Computed substitution energy, distance to the site's neighbours and change in volume per atom for sulfur-doped crystals that contain germanium

What follows is a table of 6 sulfur-doped crystals that contain germanium with their substitution energy, distance to the site's neighbours and change in volume per atom, each value calculated with PET-MAD-S 1.6 in UPET.

```
crystal    crystal structure                     defect  substitution energy (eV)  mean distance to neighbours (Å)  change in volume (%)
SiGe                    Imm2  S-doped, cell of 32 atoms                      1.49                             2.46                  0.02
Ge                  P6_3/mmc  S-doped, cell of 32 atoms                      1.31                             2.57                  1.31
Si2Ge3Sn                P3m1  S-doped, cell of 24 atoms                      0.39                             2.63                  0.43
NaGe3P3               Pmc2_1  S-doped, cell of 28 atoms                     -0.11                             2.38                  0.25
ZnGeP2                 P-4m2  S-doped, cell of 32 atoms                     -0.11                             2.43                  0.44
Sr3Ge2As4             P2_1/c  S-doped, cell of 36 atoms                     -1.25                             2.41                 -0.49
```

The distance to the site's neighbours follows the substitution energy fairly well, in the sense that crystals whose substitution energy is higher mostly have a larger distance to the site's neighbours too. S-doped SiGe and S-doped Si2Ge3Sn go against the trend. With a substitution energy of 1.49 eV, S-doped SiGe lies above S-doped Si2Ge3Sn at 0.39 eV, while its distance to the site's neighbours is smaller, at 2.46 Å against 2.63 Å.

The defects are all neutral, and their energies refer to atoms exchanged with the pure elements.